Crystals that contain silicon: formation energy, density and mean nearest-neighbour distance

VASP calculations at the r2SCAN level were carried out for 12 crystals that contain silicon, and the resulting formation energy, density and mean nearest-neighbour distance are tabulated below. Unlike the other values, the mean atomic mass follows from the chemical formula. It cannot be concluded from calculations of this kind that all of these crystals can be made. Some exist only on paper.

```
crystal              mean atomic mass (u)  formation energy (eV/atom)  density (g/cm³)  mean nearest-neighbour distance (Å)
Si5GeSn2C4 (Pm)                     41.54                       0.656             4.59                               1.9840
SiC3 (Cc)                           16.03                       0.651             3.58                               1.6521
Co2Pd3Si10 (I4/mmm)                 47.87                      −0.283             5.53                               2.3695
CuAgHgSiSe4 (I-4)                   89.50                      −0.332             6.16                               2.4075
NiPdIrRuSi8 (P2/m)                  56.92                      −0.348             6.41                               2.3887
NbWSi4 (Cmme)                       64.85                      −0.368             7.70                               2.6347
Mo5SiB2 (I4/mcm)                    66.18                      −0.420             8.71                               2.2934
Pt2Si (P6_3/mmc)                   139.41                      −0.438            15.41                               2.4921
AlCo5Si4 (P4/mmm)                   43.40                      −0.447             6.76                               2.3687
Ta3Si (P4_2/n)                     142.73                      −0.472            14.09                               2.5775
Ti4Ni3IrSi4 (Pm)                    56.01                      −0.911             6.95                               2.4063
ZrSi2GeO8 (P-1)                     29.00                      −2.736             5.17                               1.8112
```

Crystals with a larger mean nearest-neighbour distance tend to have a higher mean atomic mass as well. This tendency is not followed by Ti4Ni3IrSi4 and Mo5SiB2. Although Ti4Ni3IrSi4 has the larger mean nearest-neighbour distance (2.4063 Å against 2.2934 Å), its mean atomic mass is lower (56.01 u against 66.18 u). A further exception is given by NbWSi4 and CuAgHgSiSe4. The mean nearest-neighbour distance of NbWSi4 (2.6347 Å) is larger than that of CuAgHgSiSe4 (2.4075 Å), yet the mean atomic mass of NbWSi4 (64.85 u) is lower than that of CuAgHgSiSe4 (89.50 u). The largest mean nearest-neighbour distance in the table is found for NbWSi4 (2.6347 Å), the smallest for SiC3 (1.6521 Å).